Calculated maximum shift of a host atom and defect formation energy for oxygen interstitials

Below are the maximum shift of a host atom and defect formation energy of 11 oxygen interstitials. All values were calculated with PBEsol using Quantum ESPRESSO.

| crystal | crystal structure | defect | max. shift of a host atom (Å) | defect formation energy (eV) |
|---|---|---|---|---|
| Pd | fcc | O interstitial, cell of 28 atoms | 0.12 | 1.582 |
| Fe3Pt | Cu3Au type | O interstitial, cell of 33 atoms | 0.18 | -1.813 |
| BaS | rock salt | O interstitial, cell of 33 atoms | 0.20 | -1.074 |
| CuPt2W | P4/mmm | O interstitial, cell of 33 atoms | 0.22 | 1.596 |
| Ge3N4 | P31c | O interstitial, cell of 29 atoms | 0.23 | 1.120 |
| TiN | Immm | O interstitial, +1% biaxial strain in the (110) plane, cell of 33 atoms | 0.30 | 2.144 |
| HfSi2 | Cmcm | O interstitial, cell of 31 atoms | 0.31 | -1.267 |
| Ba4As3 | I-43d | O interstitial, cell of 29 atoms | 0.49 | -2.526 |
| WMo7N8 | Cm | O interstitial, cell of 33 atoms | 0.68 | 1.605 |
| SrTiO3 | P4mm | O interstitial, cell of 31 atoms | 0.69 | 1.333 |
| Sc2O3 | R-3c | O interstitial, cell of 41 atoms | 0.75 | 1.198 |

Across these crystals, the defect formation energy does not follow the maximum shift of a host atom in any obvious direction. For the 3 crystals that contain nitrogen, the defect formation energy comes to 1.623 eV on average, against -0.121 eV for the remaining ones. At the top end of the defect formation energy column is the O interstitial in TiN (2.144 eV), and at the bottom end is the O interstitial in Ba4As3 (-2.526 eV). We treat the defects as neutral, with energies given for exchange of atoms with the pure elements.